### Crystals of space group Pm-3m that contain phosphorus: calculated maximum zone-centre phonon frequency without LO shift, bulk modulus and mean nearest-neighbour distance

The table lists maximum zone-centre phonon frequency without LO shift, bulk modulus and mean nearest-neighbour distance for 6 crystals of space group Pm-3m that contain phosphorus. All values were calculated with PBE in VASP.

| crystal | max. phonon at Γ, no LO shift (cm⁻¹) | bulk modulus (GPa) | mean nearest-neighbour distance (Å) |
|---|---|---|---|
| Ca3PI3 | 186 | 31.3 | 3.10 |
| Ca3PF3 | 390 | 47.9 | 2.65 |
| La4SbP3 | 184 | 66.5 | 3.09 |
| Y4PTe3 | 195 | 67.9 | 3.03 |
| Y4PSe3 | 253 | 82.2 | 2.87 |
| Y4PN3 | 411 | 124.9 | 2.57 |

Crystals with a larger mean nearest-neighbour distance mostly have a lower bulk modulus. The tendency does not hold for Y4PTe3 and Ca3PF3. Y4PTe3 has a larger mean nearest-neighbour distance (3.03 Å vs. 2.65 Å). Its bulk modulus is nonetheless higher (67.9 GPa vs. 47.9 GPa).